**Table of band gap and effective hole mass for sheets that contain selenium**

Below are calculated band gap and effective hole mass for 8 sheets that contain selenium. Method: rev-vdW-DF2, program: CP2K 2026.2.

| crystal | form | band gap (eV) | hole mass (mₑ) |
|---|---|---|---|
| WMoSe3S | single layer | 1.609 | 0.549 |
| PbBi2Se4 | 2 layers | 0.500 | 1.364 |
| ZrHf3Se8 | single layer | 0.526 | 0.180 |
| Sn2Se3S | single layer | 0.722 | 0.404 |
| Ge2SeS | 2 layers | 1.241 | 0.470 |
| CdPSe3 | 2 layers | 1.125 | 0.563 |
| W2MoSe3S3 | 2 layers | 1.303 | 1.211 |
| W3Se2S4 | single layer | 1.824 | 0.443 |

The effective hole mass runs from 0.180 mₑ for ZrHf3Se8 up to 1.364 mₑ for PbBi2Se4. There is no clear trend linking band gap to effective hole mass among these crystals.